## Calculated substitution energy, change in volume per atom and distance to the site's neighbours of silicon-doped crystals that contain nitrogen

The following table presents calculated values of the substitution energy, change in volume per atom and distance to the site's neighbours for 11 silicon-doped crystals that contain nitrogen. The calculations were performed in VASP with r2SCAN.

| crystal | crystal structure | defect | substitution energy (eV) | change in volume (%) | mean distance to neighbours (Å) |
|---|---|---|---|---|---|
| Li3BN2 | P4_2/mnm | Si-doped, cell of 24 atoms | 3.025 | 5.9 | 1.63 |
| CuCSN | P6_3mc | Si-doped, cell of 32 atoms | 3.435 | 1.4 | 1.64 |
| GaAl3N4 | Cm | Si-doped, cell of 32 atoms | 1.502 | -0.2 | 1.78 |
| Al2GaInN4 | P-42m | Si-doped, cell of 32 atoms | 2.167 | 0.2 | 1.79 |
| Al3Ga2In3N8 | P3m1 | Si-doped, cell of 48 atoms | -0.220 | -0.5 | 1.79 |
| AlIn2N3 | P3m1 | Si-doped, cell of 24 atoms | 1.825 | 0.0 | 1.85 |
| B2PN | R3m | Si-doped, cell of 28 atoms | 2.072 | 0.0 | 1.92 |
| Ga2PN | P3m1 | Si-doped, cell of 32 atoms | 2.117 | 4.2 | 2.29 |
| GaIn3N4 | P3m1 | Si-doped, cell of 32 atoms | 3.781 | 3.9 | 2.43 |
| Zr2HfCN2 | P-3m1 | Si-doped, cell of 24 atoms | 3.935 | 4.2 | 2.46 |
| In4PN3 | P-43m | Si-doped, cell of 32 atoms | 2.688 | 0.7 | 2.46 |

As a general tendency, rather than a rule, the crystals with a larger change in volume per atom are also those with a higher substitution energy. Si-doped Ga2PN departs from this tendency: its change in volume per atom is larger than that of Si-doped CuCSN (4.2 % against 1.4 %), yet its substitution energy is lower (2.117 eV against 3.435 eV). Among the 4 crystals that contain aluminium, the change in volume per atom averages -0.1 %, whereas the remaining crystals average 2.9 %. The change in volume per atom ranges from -0.5 % for Si-doped Al3Ga2In3N8 to 5.9 % for Si-doped Li3BN2.

Energies are reported for neutral defects, the atoms being exchanged with the pure elements.